In this section we turn to 9 crystals of space group P3m1, whose minimum direct gaps were calculated with G0W0@PBEsol using VASP and are set out in the table below. Before these calculations were made, the structures had been relaxed with a different method, rev-vdW-DF2. Of the quantities in the table, only the mean atomic mass is not a calculated result, being given by the formula of each crystal.

| crystal | mean atomic mass (u) | minimum direct gap (eV) |
|---|---|---|
| AlBN2 | 16.5 | 3.874 |
| ScBN2 | 20.9 | 3.229 |
| PtSnS4 | 73.7 | 2.081 |
| Mo2Te3Se | 108.9 | 1.124 |
| ScGe2SbS5 | 52.5 | 1.019 |
| ZnPbSeS | 95.9 | 0.949 |
| ScGe2SbSe5 | 78.5 | 0.918 |
| GaIn3Se4 | 91.3 | 0.872 |
| ScGe2SbTe5 | 105.6 | 0.579 |

Of the crystals listed, AlBN2 has the largest minimum direct gap, 3.874 eV, and ScGe2SbTe5 the smallest, at 0.579 eV. Comparing the minimum direct gap with the mean atomic mass, one finds that a larger minimum direct gap goes with a lower mean atomic mass in most of the table. Compare Mo2Te3Se and ScGe2SbSe5. Although the minimum direct gap of Mo2Te3Se is larger (1.124 eV against 0.918 eV), its mean atomic mass (108.9 u) is higher than the 78.5 u of ScGe2SbSe5.